Crystals of space group P3m1 that contain antimony: shear modulus and mean nearest-neighbour distance

Using CP2K with PBE+D3(BJ), the shear modulus and mean nearest-neighbour distance were calculated for 9 crystals of space group P3m1 that contain antimony. The table below shows what came out.

```
crystal	shear modulus (GPa)	mean nearest-neighbour distance (Å)
InBSbN	45	1.90
AlInSbP	29	2.49
Al2SbAs	34	2.52
Al2GaSb2As	30	2.56
AlInSbAs	27	2.56
Al2GaSb3	31	2.67
Li2CuHgSb2	17	2.71
InAlSb2	24	2.71
GaIn2Sb3	22	2.76
```

In this table, a higher shear modulus mostly comes with a smaller mean nearest-neighbour distance. We should read this as a tendency, since not every pair of crystals follows it. Al2GaSb3 does not follow this pattern. Its shear modulus of 31 GPa is higher than the 29 GPa of AlInSbP, yet its mean nearest-neighbour distance, 2.67 Å, is larger than that of AlInSbP (2.49 Å). Of all the crystals in the table, InBSbN has the highest shear modulus, at 45 GPa, and Li2CuHgSb2 has the lowest shear modulus, at 17 GPa.